We have now calculated the distance to the site's neighbours, change in volume per atom and substitution energy for 8 rhenium-doped crystals, using SevenNet-0 in SevenNet, and the results are collected in the table.

```
crystal     crystal structure                      defect  mean distance to neighbours (Å)  change in volume (%)  substitution energy (eV)
IrO2                 P4_2/mnm  Re-doped, cell of 24 atoms                             1.95                   0.5                    -2.069
MgO                 rock salt  Re-doped, cell of 54 atoms                             2.23                   0.9                     7.713
WN                    WC type  Re-doped, cell of 36 atoms                             2.24                   0.2                     0.993
GaP               zinc blende  Re-doped, cell of 32 atoms                             2.27                  -0.3                     1.823
ZnS                    P6_3mc  Re-doped, cell of 48 atoms                             2.31                   0.2                     3.498
Cu2ZnSnSe4                I-4  Re-doped, cell of 40 atoms                             2.40                  -1.3                     1.599
AlRu                CsCl type  Re-doped, cell of 32 atoms                             2.58                   0.3                     1.099
Ir3W                 P6_3/mmc  Re-doped, cell of 24 atoms                             2.77                  -0.1                     0.801
```

Across these crystals, the substitution energy does not follow the distance to the site's neighbours in any obvious direction. The substitution energy ranges from -2.069 eV for Re-doped IrO2 up to 7.713 eV for Re-doped MgO. We treat the defects as neutral, with energies given for exchange of atoms with the pure elements.